Maximum atomic spin moments for a set of crystals of space group I4_1/a that contain oxygen

The following table contains calculated values of the maximum atomic spin moments for 6 crystals of space group I4_1/a that contain oxygen. The calculations were carried out in VASP 6.6.1 with PBE. The values of the mean atomic mass follow directly from the chemical formula and are not calculated results.

| crystal | max. spin moment of an atom (μB) | mean atomic mass (u) |
|---|---|---|
| MgNi2O4 | 0.744 | 29.4 |
| CaNi2O4 | 0.707 | 31.6 |
| KRuO4 | 0.508 | 34.0 |
| YCrO4 | 0.931 | 34.1 |
| SrMn2O4 | 3.420 | 37.4 |
| YMn2O4 | 3.258 | 37.5 |

In this set, the maximum atomic spin moment is largest for SrMn2O4 and smallest for KRuO4, with values of 3.420 μB and 0.508 μB. Crystals with a higher mean atomic mass mostly have a larger maximum atomic spin moment as well. This does not hold for KRuO4 and MgNi2O4. The mean atomic mass of KRuO4 is higher (34.0 u against 29.4 u), but its maximum atomic spin moment is smaller (0.508 μB against 0.744 μB).